For 11 crystals of space group Pm that contain selenium we ran r2SCAN calculations in VASP 6.6.1. The table shows the resulting band gaps. The geometries come from an earlier relaxation with PBEsol. We list the mean atomic mass for reference. It is obtained from the formula alone.

```
crystal        mean atomic mass (u)  band gap (eV)
Mg4TeSeS2                      46.0           2.40
Ag2SeC2SN2                     47.4           2.34
Cu2SeC2SN2                     36.3           2.22
Ca2TeSeO6                      38.3           2.14
Au2SeC2SN2                     69.6           2.01
Zn3CdSe4                       78.1           1.61
Sb4SeS3I4                      97.5           1.48
Sb4Se3SI4                     105.3           1.34
La8Se3S3N4                     83.4           1.25
ZnHg3Te2Se2                   135.0           0.00
Zr2Sn2Te3SeS4                  84.2           0.00
```

If you compare pairs of crystals, the one with the larger band gap mostly has the lower mean atomic mass. An example that breaks the pattern: Mg4TeSeS2 (band gap 2.40 eV, mean atomic mass 46.0 u) and Cu2SeC2SN2 (band gap 2.22 eV, mean atomic mass 36.3 u). Although the band gap of Mg4TeSeS2 is larger, its mean atomic mass is higher. Likewise, Ag2SeC2SN2 and Ca2TeSeO6 do not follow the pattern. Although the band gap of Ag2SeC2SN2 (2.34 eV) is larger than that of Ca2TeSeO6 (2.14 eV), the mean atomic mass of Ag2SeC2SN2 (47.4 u) is higher than that of Ca2TeSeO6 (38.3 u).